# Gap between filled and empty levels and outward shift of the neighbours for a set of sulfur vacancies

Calculations with PBE+D3(BJ), carried out in the unnamed plane-wave code, yielded the gap between filled and empty levels and outward shift of the neighbours of the 13 sulfur vacancies shown in the table.

| crystal | crystal structure | defect | gap between filled and empty levels (eV) | mean outward shift of neighbours (Å) |
|---|---|---|---|---|
| Ga3InS4 | P3m1 | S vacancy (site 4 of 4), cell of 31 atoms | 0.82 | -0.231 |
| GaS | R-3m | S vacancy, +2.4% biaxial strain in the (0001) plane, cell of 51 atoms | 0.75 | -0.224 |
| Ga3InSe3S | P3m1 | S vacancy, +2% biaxial strain in the (0001) plane, cell of 31 atoms | 0.21 | -0.073 |
| W4Se5S3 | Cm | S vacancy (site 1 of 3), cell of 23 atoms | 0.60 | -0.058 |
| W3MoSeS7 | P3m1 | S vacancy (site 4 of 7), cell of 47 atoms | 0.39 | -0.045 |
| W3MoS8 | Imm2 | S vacancy (site 3 of 4), cell of 23 atoms | 0.21 | -0.031 |
| Mo4Se5S3 | Cm | S vacancy (site 3 of 3), cell of 23 atoms | 0.29 | -0.030 |
| WMo3Se3S5 | Pm | S vacancy (site 3 of 5), cell of 23 atoms | 0.07 | -0.026 |
| MoS2 | P6_3/mmc | S vacancy, +0.75% biaxial strain in the (0001) plane, cell of 23 atoms | 0.16 | -0.025 |
| WS2 | R3m | S vacancy (site 2 of 2), cell of 35 atoms | 0.56 | -0.024 |
| Mo2Se3S | P3m1 | S vacancy, cell of 23 atoms | 0.09 | -0.022 |
| HfSn3S8 | Cm | S vacancy (site 1 of 8), cell of 23 atoms | 0.00 | 0.030 |
| Zr2SeS3 | P3m1 | S vacancy (site 3 of 3), cell of 53 atoms | 0.00 | 0.281 |

A general tendency is observed for the outward shift of the neighbours to fall as the gap between filled and empty levels rises. The tendency is not followed by the S vacancy in WS2 and the S vacancy in Ga3InSe3S. Although the gap between filled and empty levels of the S vacancy in WS2 is larger (0.56 eV against 0.21 eV), its outward shift of the neighbours is larger than that of the S vacancy in Ga3InSe3S (-0.024 Å against -0.073 Å). Values of outward shift of the neighbours extend from -0.231 Å, calculated for the S vacancy in Ga3InS4, up to 0.281 Å, calculated for the S vacancy in Zr2SeS3. Averaged over the 3 crystals that contain gallium, the outward shift of the neighbours is -0.176 Å, compared with 0.005 Å for the rest of the table.